Crystals that contain oxygen compared by maximum atomic spin moments

Below are 7 crystals that contain oxygen. Their maximum atomic spin moments were calculated using PBE0 as implemented in the unnamed plane-wave code. Relaxation of the structures had been done with PBEsol ahead of these runs. The mean atomic mass is not a calculated result but follows from the formula.

<table>
<tr><th>crystal</th><th>structure</th><th>mean atomic mass (u)</th><th>max. spin moment of an atom (μB)</th></tr>
<tr><td>Mn2P2O7</td><td>C2/m</td><td>26</td><td>4.232</td></tr>
<tr><td>V2Mn2O7</td><td>C2/m</td><td>29</td><td>3.974</td></tr>
<tr><td>Fe2TeSO8F2</td><td>C2</td><td>31</td><td>4.085</td></tr>
<tr><td>Li2Cu2TeO6</td><td>C2/m</td><td>33</td><td>0.733</td></tr>
<tr><td>Sr2MnSiO6</td><td>P-3m1</td><td>35</td><td>2.591</td></tr>
<tr><td>Cu2Ag2TeO6</td><td>C2/m</td><td>51</td><td>0.750</td></tr>
<tr><td>LuCrO3</td><td>Pnma</td><td>55</td><td>2.421</td></tr>
</table>

In most cases a crystal with a larger maximum atomic spin moment has a lower mean atomic mass. The tendency does not hold for LuCrO3 against Li2Cu2TeO6: the maximum atomic spin moment is larger for LuCrO3 (2.421 μB against 0.733 μB), whereas its mean atomic mass is higher (55 u against 33 u).